**Crystals of three elements: calculated bulk modulus and effective hole mass**

For each of 18 crystals of three elements, the bulk modulus and effective hole mass were calculated using PBE as implemented in VASP 6.6.1, and the results are collected in the following table.

```
crystal          structure  bulk modulus (GPa)  hole mass (mₑ)
ZrSi3O8               P2/m               248.2            1.80
Si3SnO8               P2/m               244.1            1.38
SiGeO4                Cmmm               236.9            1.32
ScAlO3    cubic perovskite               202.8            0.65
ScInN2                Pmmn               177.2            0.59
PbTiO3    cubic perovskite               172.5            0.45
ZnSiN2                 R3m               167.8            0.53
LiAlO2                R-3m               142.3            1.81
MgZn3O4              P-43m               125.8            0.61
LuHS                P4/nmm                91.7            0.72
Cu3Ag3N2             P-4m2                89.1            0.27
CdPbF4              P4/mmm                79.1            2.34
Ga3AsP2               Imm2                71.1            0.15
Ga2AsP               P-4m2                68.4            0.12
TaAgS3                 R3c                68.2            0.89
LiCuO                 Cmme                64.5            0.85
BaLi4N2           I4_1/amd                51.1            2.10
Na3Ag2F5              Immm                48.9            1.94
```

ZrSi3O8 shows the highest bulk modulus of all entries, 248.2 GPa. At the other end of the range lies Na3Ag2F5, with 48.9 GPa. The effective hole mass and the bulk modulus do not appear to be correlated in any obvious way for these crystals. A similar effective hole mass does not imply a similar bulk modulus: ZrSi3O8 and LiAlO2 have an effective hole mass of 1.80 mₑ and 1.81 mₑ respectively, whereas their bulk moduli are 248.2 GPa and 142.3 GPa. Taking the 4 entries that contain silicon separately, we obtain a mean bulk modulus of 224.2 GPa, against 103.8 GPa for the rest of the table.